Point defects in crystals that contain indium: calculated distance to the site's neighbours and change in volume per atom

This table collects our PBEsol results for the distance to the site's neighbours and change in volume per atom of 17 point defects in crystals that contain indium. We run all calculations in VASP.

```
crystal      crystal structure                      defect  mean distance to neighbours (Å)  change in volume (%)
In3Bi2Sb                  P3m1                    8.33% Ge                           2.7760                  -0.6
In5AsP4                    R3m                    8.33% Sn                           2.7264                   2.0
AlGaIn2N4                  I-4  Sn-doped, cell of 32 atoms                           2.1199                   0.7
In                         bcc  Ag-doped, cell of 32 atoms                           3.0303                  -1.2
Al2GaInN4                   Pm                      25% Ge                           1.9307                   2.5
Sc2InN3                   C2/m                      25% Pb                           2.4096                   2.3
In3SbAs2                    Cm  Si-doped, cell of 24 atoms                           2.4937                  -1.4
InP                  rock salt  Pb-doped, cell of 32 atoms                           2.8295                   1.1
Ga2InP3                     Cm                      25% Zn                           2.3518                  -0.9
Sc4InN5                   R-3m                      20% Si                           2.8123                  12.5
AlInCu2O4                 R-3m  Zn-doped, cell of 32 atoms                           2.1366                   2.1
InAgAu            half-Heusler  Mg-doped, cell of 24 atoms                           2.7507                  -0.2
GaInO3                     R3c                    12.5% Mo                           2.0995                   0.0
Al2GaIn2Sb5               Imm2  Sn-doped, cell of 30 atoms                           2.8549                   1.1
AlGaInN3                  P3m1                    16.7% Ge                           1.9059                   0.3
Al2In                CdI2 type  Ga-doped, cell of 27 atoms                           3.0157                   0.3
AlIn5As2P4                P3m1  Si-doped, cell of 48 atoms                           2.5521                  -0.2
```

No clear tendency connects distance to the site's neighbours and change in volume per atom in the table. With almost equal distance to the site's neighbours, 2.7760 Å for In3Bi2Sb with 8.33% Ge and 2.8123 Å for Sc4InN5 with 20% Si, the two crystals still differ clearly in change in volume per atom (-0.6 % and 12.5 %).